# Computed volume per atom, density and shortest interatomic distance for crystals of two elements

Calculated with PBEsol in the unnamed plane-wave code, the volume per atom, density and shortest interatomic distance of 10 crystals of two elements are collected in the table below. The column of mean atomic mass needs no calculation, since it follows from the formula.

| crystal | structure | volume per atom (Å³) | density (g/cm³) | mean atomic mass (u) | shortest distance (Å) |
|---|---|---|---|---|---|
| Ti2C | Fd-3m | 13.02 | 4.6 | 35.9 | 2.088 |
| Be2Re | P6_3/mmc | 9.65 | 11.7 | 68.1 | 2.140 |
| CdO | rock salt | 12.90 | 8.3 | 64.2 | 2.345 |
| WP | Pnma | 14.27 | 12.5 | 107.4 | 2.456 |
| FeNi3 | Cu3Au type | 10.62 | 9.1 | 58.0 | 2.467 |
| Ti5Si3 | P6_3/mcm | 15.04 | 4.5 | 40.4 | 2.534 |
| HgS | zinc blende | 25.36 | 7.6 | 116.3 | 2.544 |
| TaGe2 | fluorite | 19.75 | 9.1 | 108.7 | 2.680 |
| YAl3 | P6_3/mmc | 19.16 | 3.7 | 42.5 | 2.754 |
| PbTe | zinc blende | 46.76 | 5.9 | 167.4 | 3.120 |

The largest shortest interatomic distance in the table belongs to PbTe (3.120 Å), the smallest to Ti2C (2.088 Å). Crystals with a larger volume per atom mostly have a larger shortest interatomic distance as well. The tendency does not hold for Ti2C and FeNi3. Of the two, Ti2C has the larger volume per atom (13.02 Å³ against 10.62 Å³), while its shortest interatomic distance is smaller: 2.088 Å against 2.467 Å. A further case runs counter to this pattern. Of the two, HgS has the larger volume per atom (25.36 Å³, against 19.16 Å³ for YAl3), and still its shortest interatomic distance is smaller, with 2.544 Å compared with 2.754 Å.